Band gap and effective electron mass of crystals that contain gallium

Below are the band gap and effective electron mass of 14 crystals that contain gallium. They were calculated with LDA. The program was GPAW. The structures used here were not relaxed with the same method. Their relaxation had been done with PBE. Mean atomic mass comes directly from the formula. The calculations do not produce it.

```
crystal,structure,band gap (eV),electron mass (mₑ),mean atomic mass (u)
Al4Ga4As5PN2,Cm,0.3,0.08,51.3
GaInHgTe4,I-4,0.5,0.06,127.9
ScAlGa6In4N12,Cm,0.6,0.11,46.6
Al4Ga2SbAs4P,C222,0.9,0.08,58.3
ZnGa2Te4,I-4,0.9,0.09,102.2
Ga2CdTe4,I-4,0.9,0.09,108.9
Ga3InN4,Cm,0.9,0.11,47.5
AlGaInP3,Imm2,1.2,0.11,50.7
GaInO3,R3c,1.4,0.16,46.5
AlGaInP3,Cc,1.4,0.11,50.7
GaInB2N4,Pm,1.8,0.38,32.8
YAl3Ga2N6,Cm,2.5,0.26,32.8
LiGaO2,P4_12_12,3.1,0.40,27.2
Li4AlGa3O8,C2,3.4,0.43,24.5
```

Crystals with a larger effective electron mass mostly have a lower mean atomic mass. ZnGa2Te4 and Al4Ga4As5PN2 go against this tendency. The effective electron mass of ZnGa2Te4 is larger, at 0.09 mₑ against 0.08 mₑ. Yet its mean atomic mass is higher, at 102.2 u against 51.3 u. Consider the 3 crystals that contain oxygen. Their effective electron mass has a mean of 0.33 mₑ. The other crystals have a mean effective electron mass of 0.13 mₑ.